**Crystals of the WC type compared by maximum zone-centre phonon frequency without LO shift, lattice parameter c, minimum optical phonon frequency and volume per atom**

The table lists the maximum zone-centre phonon frequency without LO shift, lattice parameter c, minimum optical phonon frequency and volume per atom of 18 crystals of the WC type. All values were calculated with PET-OMat-S in UPET 0.3.1.

```
crystal,"max. phonon at Γ, no LO shift (cm⁻¹)",c (Å),min. optical phonon at Γ (cm⁻¹),volume per atom (Å³)
ZrHf,117,5.12,75.08,22.902
InPd,187,4.19,113.14,18.809
HfSe,211,3.62,209.02,19.449
TaCu,214,4.57,111.03,15.506
NiAg,228,4.44,96.29,14.257
ZrSe,231,3.66,226.97,20.224
AlAg,248,4.44,137.37,16.829
VSe,272,3.31,243.37,15.979
TiSe,277,3.41,264.33,17.276
HfAl,302,4.83,142.79,19.630
AlPt,302,3.95,191.63,15.241
VAl,356,4.42,195.23,14.601
AlRu,379,3.89,221.58,14.110
AlCo,384,3.81,228.04,12.290
WSi,400,3.59,319.64,14.902
LiPt,415,4.20,191.27,13.887
NbC,448,2.89,397.85,11.755
VC,516,2.65,508.74,9.194
```

In most cases, a larger volume per atom goes with a lower maximum zone-centre phonon frequency without LO shift. An exception is HfAl. Its volume per atom of 19.630 Å³ is larger than the 15.506 Å³ of TaCu. Its maximum zone-centre phonon frequency without LO shift of 302 cm⁻¹ is higher than the 214 cm⁻¹ of TaCu. For the 3 crystals that contain hafnium, the volume per atom averages 20.660 Å³. The remaining crystals average 14.991 Å³.